# Calculated values: mean nearest-neighbour distance and basal-plane Drude plasma energy of crystals of three elements

The table lists the mean nearest-neighbour distance and basal-plane Drude plasma energy of 11 crystals of three elements, calculated with PBE in VASP. Mean atomic masses in the table follow from the formulas and are not outputs of the calculations.

\begin{tabular}{lrrrr}
\hline
crystal & structure & mean atomic mass (u) & mean nearest-neighbour distance (Å) & basal-plane Drude plasma energy (eV) \\
\hline
AlCu3Ag & R3m & 65.10 & 2.61 & 7.136 \\
Zr3CN2 & P-3m1 & 52.28 & 2.30 & 7.036 \\
W2MoN3 & P-6m2 & 84.28 & 2.18 & 6.840 \\
HfTaC2 & P-3m1 & 95.87 & 2.31 & 4.932 \\
LaAl3Cu & I4mm & 56.68 & 2.61 & 4.416 \\
TiAl2Ag & P-6m2 & 52.43 & 2.81 & 4.289 \\
TaNbC2 & P-3m1 & 74.47 & 2.28 & 4.250 \\
ZrVC2 & R-3m & 41.55 & 2.18 & 4.116 \\
NiRuSi3 & I4mm & 48.80 & 2.38 & 4.081 \\
LaRu2Ge2 & I4/mmm & 97.26 & 2.63 & 3.100 \\
TiWC & R3m & 81.24 & 2.11 & 2.923 \\
\hline
\end{tabular}

Knowing the basal-plane Drude plasma energy of one of these crystals gives little indication of its mean nearest-neighbour distance.